We calculated the effective electron mass and band gap for 12 crystals of four elements, using BLYP in VASP 6.6.1, and collected the results in the table that follows. All crystal structures had been relaxed with r2SCAN before these calculations were run. The mean atomic mass is just the formula worked out, not something the calculations produce. The band gaps from BLYP are usually on the small side compared with measured ones.

| crystal | electron mass (mₑ) | mean atomic mass (u) | band gap (eV) |
|---|---|---|---|
| ZnAu2SiS4 (I-42m) | 0.10 | 77 | 0.40 |
| AlAgTeSe (I2_12_12_1) | 0.13 | 85 | 1.14 |
| SnPb4Te3S2 (R-3m) | 0.17 | 139 | 0.46 |
| LaAl2BiO6 (I-42m) | 0.31 | 50 | 2.69 |
| SiGe3N4O2 (P1) | 0.39 | 33 | 3.44 |
| BaNa2SiTe4 (I-42m) | 0.41 | 90 | 1.13 |
| HfZnAu2S4 (I-42m) | 0.44 | 96 | 0.98 |
| BaNa2SiSe4 (I-42m) | 0.46 | 66 | 2.33 |
| LaYAl2O6 (I-42m) | 0.68 | 38 | 3.81 |
| KNaNb2O6 (R3m) | 0.78 | 34 | 2.39 |
| Si6GeSnO16 (C2) | 0.88 | 26 | 4.07 |
| LaScAl2O6 (I-42m) | 1.47 | 33 | 3.08 |

Of all the crystals here, the band gap is largest for Si6GeSnO16 (4.07 eV) and smallest for ZnAu2SiS4 (0.40 eV). On the whole, the higher the mean atomic mass, the smaller the band gap, as a rule rather than without fail. The tendency does not hold for every pair. BaNa2SiTe4 has the higher mean atomic mass (90 u against 77 u for ZnAu2SiS4), yet its band gap of 1.13 eV is larger than that of ZnAu2SiS4, at 0.40 eV.